## The band gap and effective electron mass of crystals that contain oxygen

The band gap and effective electron mass below were calculated for 8 crystals that contain oxygen with PBE, using CP2K 2026.2. A note on structures. These were relaxed with PBEsol before the calculations here. Do not count the mean atomic mass among the results. You can work it out from the formula.

\begin{tabular}{lrrr}
\hline
crystal & mean atomic mass (u) & band gap (eV) & electron mass (mₑ) \\
\hline
Na2SO4 (Fddd) & 20.3 & 5.18 & 0.531 \\
Li8GeO6 (R-3) & 14.9 & 4.22 & 0.654 \\
ZrHfGe2O8 (I-4) & 45.2 & 4.04 & 0.850 \\
Zr3HfO8 (P1) & 48.3 & 3.77 & 1.409 \\
La2LuScO6 (Pm) & 59.4 & 3.52 & 0.649 \\
AlIn3O6 (Cm) & 46.7 & 1.17 & 0.195 \\
SiGe2PbO8 (Cmmm) & 42.4 & 0.80 & 0.188 \\
Ta3CuO8 (Pmmn) & 61.2 & 0.37 & 1.496 \\
\hline
\end{tabular}

Which crystal has the largest band gap? It is Na2SO4, at 5.18 eV. The smallest belongs to Ta3CuO8, at 0.37 eV. The band gap and the mean atomic mass tend to move in opposite directions in this table. A crystal with a larger band gap will most often have a lower mean atomic mass. A few may break the pattern. Here is a case that breaks the rule. Zr3HfO8 has a band gap of 3.77 eV, SiGe2PbO8 one of 0.80 eV. So the band gap is larger for Zr3HfO8. Its mean atomic mass is 48.3 u, though, and that is higher than 42.4 u for SiGe2PbO8.

Band gaps calculated with PBE are usually smaller than measured ones.